## Computed maximum atomic spin moment, volume per atom and formation energy of crystals that contain titanium

We run PBE+U calculations in VASP on 6 crystals that contain titanium and collect their maximum atomic spin moment, volume per atom and formation energy in the table below. The mean atomic mass in the table doesn't come from the calculations. We get it straight from the formula.

```
crystal,structure,max. spin moment of an atom (μB),mean atomic mass (u),volume per atom (Å³),formation energy (eV/atom)
LiTiMnF6,P321,4.7,24.86,12.02,-3.32
Sr2Ti2MnO7,P-42_1m,4.5,36.49,16.45,-3.25
KTiFeF6,Imma,3.8,28.53,16.60,-3.17
Ti2Mn2Sb2O11,C2/m,3.0,36.77,12.05,-2.33
TiTlCoF7,Cmcm,2.8,44.42,13.95,-2.96
LiTiNiO4,C2/c,1.2,25.36,10.34,-2.36
```

If we scan the formation energy column, Ti2Mn2Sb2O11 comes out on top and LiTiMnF6 ends up at the bottom. Formation energy and maximum atomic spin moment tend to pull in opposite directions here: a higher formation energy usually comes with a smaller maximum atomic spin moment.

Not every pair follows it. Ti2Mn2Sb2O11 has a formation energy of -2.33 eV/atom and TiTlCoF7 one of -2.96 eV/atom, but the maximum atomic spin moment of Ti2Mn2Sb2O11 is 3.0 μB, which is larger than the 2.8 μB of TiTlCoF7. The formation energy doesn't separate Ti2Mn2Sb2O11 from LiTiNiO4 (-2.33 eV/atom against -2.36 eV/atom), but the maximum atomic spin moment does: 3.0 μB against 1.2 μB.